### Results for crystals with the corundum structure: density and band gap

The table below lists the density and band gap of 8 crystals with the corundum structure, calculated with PBEsol in the unnamed code. Unlike the other columns, the mean atomic mass is obtained from the formula rather than from the calculations.

| crystal | density (g/cm³) | band gap (eV) | mean atomic mass (u) |
|---|---|---|---|
| In2S3 | 4.93 | 0.45 | 65.2 |
| Rh2S3 | 6.32 | 0.44 | 60.4 |
| In2O3 | 7.23 | 1.11 | 55.5 |
| Rh2O3 | 8.10 | 0.63 | 50.8 |
| Ga2O3 | 6.41 | 2.70 | 37.5 |
| V2O3 | 5.32 | 0.00 | 30.0 |
| Ti2O3 | 4.69 | 0.00 | 28.7 |
| Al2O3 | 3.96 | 6.03 | 20.4 |

When one element is exchanged for the next member further down its group, as in Al2O3 6.03 eV, Ga2O3 2.70 eV, In2O3 1.11 eV, the band gap drops each time. Within this set, the density does not follow the band gap in any clear way.